A table of lattice parameter c, density of states near the Fermi level, formation energy and density for crystals of space group P4/mmm that contain carbon

This table gives calculated values of lattice parameter c, density of states near the Fermi level, formation energy and density for 6 crystals of space group P4/mmm that contain carbon. The calculations were done with revTPSS in VASP.

| crystal | c (Å) | DOS within 0.2 eV of the Fermi level (states/eV per atom) | formation energy (eV/atom) | density (g/cm³) |
|---|---|---|---|---|
| FeRe2SnC | 3.855 | 0.7 | 0.251 | 14.10 |
| TaNbC2 | 4.454 | 0.3 | -0.725 | 11.15 |
| HfNbC2 | 4.525 | 0.3 | -0.926 | 10.49 |
| HfTiC2 | 4.482 | 0.1 | -1.014 | 9.19 |
| Mn2FeSnC | 3.844 | 0.8 | -0.103 | 8.69 |
| TiNbC2 | 4.388 | 0.3 | -0.890 | 6.42 |

Of the crystals in the table, HfNbC2 has the largest lattice parameter c, at 4.525 Å, and Mn2FeSnC has the smallest, at 3.844 Å. Broadly speaking, where the formation energy is higher, the lattice parameter c is smaller. Not every pair follows this. The lattice parameter c of FeRe2SnC (3.855 Å) is larger than that of Mn2FeSnC (3.844 Å), even though FeRe2SnC has a higher formation energy, 0.251 eV/atom against -0.103 eV/atom. Splitting the table in two is useful here: the 3 crystals that contain niobium average 4.456 Å in lattice parameter c, and the others average 4.060 Å.